## Electron affinity, ionisation energy and minimum direct gap of films with (010) faces

Here we give calculated electron affinity, ionisation energy and minimum direct gap for 11 films with (010) faces. All values come from HSE06@PBE runs in GPAW 26.7.0. All crystal structures used here come from an earlier relaxation with PBE.

```
crystal,crystal structure,film,electron affinity (eV),ionisation energy (eV),minimum direct gap (eV)
AlGa3InAs5(010),Cm,6.2 Å,4.5,5.445,1.2
Si3Ge(010),Imm2,"12.9 Å, H-capped",3.6,4.796,1.4
Pb6Se5S(010),C2/m,19.7 Å,4.1,4.844,0.7
HfO2(010),Pca2_1,10.1 Å,3.0,8.242,5.3
ZrHfSO3(010),–,"10 Å, S at the surface",4.0,7.664,3.8
Si2Ge3Sn(010),Imm2,"18.4 Å, H-capped",3.5,4.467,1.1
ZnCd3Te2Se2(010),Cm,8.9 Å,3.9,5.979,2.1
AlBN2(010),Cm,5.3 Å,2.8,5.890,3.3
SiGeO4(010),P2_12_12,4.7 Å,3.4,9.045,5.6
Al4SbAs3(010),Cm,4.1 Å,3.4,5.875,2.6
GeSnO4(010),P2_12_12,10.2 Å,5.9,8.844,3.0
```

In this set, the ionisation energy is highest for SiGeO4(010) (9.045 eV) and lowest for Si2Ge3Sn(010) (4.467 eV). Broadly, a larger minimum direct gap goes with a higher ionisation energy in this set. Compare ZrHfSO3(010) and GeSnO4(010): ZrHfSO3(010) has the larger minimum direct gap, 3.8 eV against 3.0 eV, yet its ionisation energy of 7.664 eV is lower than the 8.844 eV found for GeSnO4(010). Mean ionisation energy: 8.449 eV for the 4 crystals that contain oxygen, 5.328 eV for the others.